Distance to the site's neighbours and substitution energy for a set of gallium-doped crystals

The following table summarises the distance to the site's neighbours and substitution energy obtained so far for 15 gallium-doped crystals. Every value comes from a calculation with r2SCAN, run in the unnamed plane-wave code.

```
crystal	crystal structure	defect	mean distance to neighbours (Å)	substitution energy (eV)
AgBC4N4	P-43m	Ga-doped, cell of 40 atoms	1.95	1.09
Cd4TeS3	R-3m	Ga-doped, cell of 32 atoms	2.63	0.66
ThRh2Si2	I4/mmm	Ga-doped, cell of 25 atoms	2.50	0.58
SrHg	CsCl type	Ga-doped, cell of 32 atoms	3.40	0.33
TiAlCu2	Heusler	Ga-doped, cell of 32 atoms	2.60	0.28
MgZn5O6	P3m1	Ga-doped, cell of 36 atoms	1.88	0.09
SiGe6C	P3m1	Ga-doped, cell of 32 atoms	2.38	0.08
Nb3Sn	Pm-3n	Ga-doped, cell of 32 atoms	2.88	0.06
Zr2TaSiC4	P3m1	Ga-doped, cell of 32 atoms	2.18	-0.02
InS	–	Ga-doped, sheet, cell of 36 atoms	2.42	-0.03
Ti3AlC	Pm-3m	Ga-doped, cell of 40 atoms	2.93	-0.19
WMoSi2Ge2	Cmmm	Ga-doped, cell of 36 atoms	2.67	-0.24
SiGe6Sn	P3m1	Ga-doped, cell of 32 atoms	2.45	-0.43
Nb3In	Pm-3n	Ga-doped, cell of 32 atoms	2.88	-0.73
Co2CuS4	spinel	Ga-doped, cell of 28 atoms	2.29	-1.02
```

The highest substitution energy in the table belongs to Ga-doped AgBC4N4 (1.09 eV), and the lowest to Ga-doped Co2CuS4 (-1.02 eV). Within this set, the distance to the site's neighbours does not follow the substitution energy in any recognisable way.

Defect energies are reported for neutral defects, with atoms exchanged against the pure elements.